Calculation setup: PBEsol+D3, code SIESTA 5.4.2. The table gives density, lattice parameter a and formation energy for 9 crystals of space group Pm.

| crystal | density (g/cm³) | a (Å) | formation energy (eV/atom) |
|---|---|---|---|
| In4As2PN | 5.705 | 6.669 | −0.109 |
| SiGe3Sn2N8 | 5.276 | 8.151 | −0.280 |
| Mg2ZnCdO4 | 4.732 | 5.280 | −2.021 |
| ZnCd4HgTe6 | 6.301 | 7.821 | −0.216 |
| Si3Ge3N8 | 4.286 | 7.831 | −0.831 |
| SnH5CI2BrN2 | 3.758 | 5.753 | −0.690 |
| Sb4Te5S | 6.404 | 7.317 | −0.156 |
| Cd2HgTe3 | 6.669 | 7.889 | −0.199 |
| Si2Ge3SnN8 | 4.891 | 7.889 | −0.522 |

The highest density in the table belongs to Cd2HgTe3 (6.669 g/cm³), the lowest to SnH5CI2BrN2 (3.758 g/cm³). Density tends to follow formation energy: the entries with a higher formation energy mostly show a higher density. In4As2PN goes against this: its formation energy is higher than that of Cd2HgTe3 (−0.109 eV/atom against −0.199 eV/atom), yet its density is lower (5.705 g/cm³ against 6.669 g/cm³).

These results don't establish that all the crystals can be made. A few exist only on paper.